Effective hole masses across a set of crystals of space group Pm

The table gives calculated values of the effective hole masses for 7 crystals of space group Pm. The calculations were done in VASP with r2SCAN. For the relaxation of the crystal structures, PBE was used, a different method from the one behind these values. The mean atomic mass is included for comparison. It is found from the formula rather than from the calculations.

| crystal | hole mass (mₑ) | mean atomic mass (u) |
|---|---|---|
| Pb2TeS | 0.2 | 143.5 |
| Cd4Te2SeS | 0.2 | 102.0 |
| Sn2TeS | 0.2 | 99.3 |
| Ge2TeS | 0.5 | 76.2 |
| Al4SbAs2P | 0.4 | 51.3 |
| BaTiSO2 | 0.7 | 49.9 |
| WSi2PbO8 | 0.8 | 47.9 |

A mean effective hole mass of 0.3 mₑ is found for the 4 crystals that contain tellurium, while the other crystals have a mean of 0.6 mₑ. On the whole, the effective hole mass tends to be smaller where the mean atomic mass is higher. An exception is Ge2TeS: its mean atomic mass is higher than that of Al4SbAs2P (76.2 u against 51.3 u), yet its effective hole mass is larger (0.5 mₑ against 0.4 mₑ).

The calculations describe the crystals as they would be, but they do not show whether all of them can be made. Some exist only on paper.